The table below lists mean nearest-neighbour distances for 7 crystals of three elements, calculated with SevenNet-0 in SevenNet. The mean atomic mass needs no calculation, since it follows from the formula of each crystal.

| crystal | mean atomic mass (u) | mean nearest-neighbour distance (Å) |
|---|---|---|
| Ta3MoO8 (Cm) | 64 | 1.9710 |
| MoPb2O5 (C2/m) | 74 | 2.0029 |
| KCdF3 (cubic perovskite) | 42 | 2.4228 |
| Nb3Mn8Al (P3m1) | 62 | 2.4900 |
| LiNbS2 (P3m1) | 41 | 2.5178 |
| Na2MnCl4 (Pbam) | 35 | 2.6211 |
| MgCdSi (I-4m2) | 55 | 2.7548 |

- The mean nearest-neighbour distance is largest for MgCdSi, with 2.7548 Å, and smallest for Ta3MoO8, with 1.9710 Å.
- On the whole, the mean nearest-neighbour distance falls as the mean atomic mass rises: where the mean atomic mass is higher, the mean nearest-neighbour distance is mostly smaller.
- The tendency does not hold for MgCdSi and LiNbS2. Although MgCdSi has the higher mean atomic mass, 55 u compared with 41 u, its mean nearest-neighbour distance of 2.7548 Å is larger than the 2.5178 Å of LiNbS2.